Table of calculated Young's modulus, Debye temperature and elastic constant C12 for crystals that contain ruthenium

Listed below are 8 crystals that contain ruthenium together with their Young's modulus, Debye temperature and elastic constant C12. Each value is the result of a SevenNet-l3i5 calculation performed in SevenNet.

```
crystal     structure  Young's modulus (GPa)  elastic Debye temperature (K)  C12 (GPa)
TaNb2Ru2W        P4mm                     82                            200     201.83
TaCo2Ru        P4/mmm                    129                            273     251.85
GaRu        CsCl type                     97                            258     167.10
TiCo2RuSi8     P4/mmm                     94                            370      92.01
Ti2RuMo        P4/mmm                    136                            336     151.41
FeRu2Sn       Heusler                    135                            293     210.86
RuSi        CsCl type                    197                            419     224.30
Ca2LaRuO6         R-3                    136                            451     100.10
```

No crystal in the table exceeds the Young's modulus of RuSi, which is 197 GPa, and none falls below that of TaNb2Ru2W, which is 82 GPa. A higher Debye temperature mostly goes together with a higher Young's modulus in this table. The tendency does not hold for TiCo2RuSi8 and TaCo2Ru: with 370 K the Debye temperature of TiCo2RuSi8 is higher than the 273 K of TaCo2Ru, while the Young's modulus of TiCo2RuSi8, 94 GPa, is lower than that of TaCo2Ru, 129 GPa. Calculations of this kind do not establish whether all of these crystals can be synthesised, and some of them exist only on paper.